### Results for crystals of three elements: Fermi velocities

We calculate the Fermi velocities of 11 crystals of three elements with WC, using FLEUR MaX-R8.1, and collect the results in the table below. We take the crystal structures as relaxed with r2SCAN and do not relax them again. The column for the mean atomic mass follows from each formula and needs no calculation.

\begin{tabular}{lrrr}
\hline
crystal & structure & mean atomic mass (u) & mean Fermi velocity (×10⁵ m/s) \\
\hline
TiVB2 & Amm2 & 30 & 3.61 \\
LiCdH2 & P4/mmm & 30 & 9.03 \\
Ti2SiGe & C2/m & 49 & 3.35 \\
Al2CuAg & P3m1 & 56 & 8.56 \\
Zn2PBr & P-6m2 & 60 & 3.42 \\
Li2GaAu & F-43m & 70 & 10.33 \\
LiGaTe2 & P3m1 & 83 & 3.70 \\
In2SbP & P4/mmm & 96 & 7.40 \\
Hf2SiC & Imm2 & 99 & 3.31 \\
Li2HgBi & F-43m & 106 & 5.12 \\
W2SiGe & Cmmm & 117 & 6.52 \\
\hline
\end{tabular}

For these crystals, knowing the mean atomic mass tells us little about the Fermi velocity. The largest value of the Fermi velocity belongs to Li2GaAu (10.33 ×10⁵ m/s) and the smallest to Hf2SiC (3.31 ×10⁵ m/s).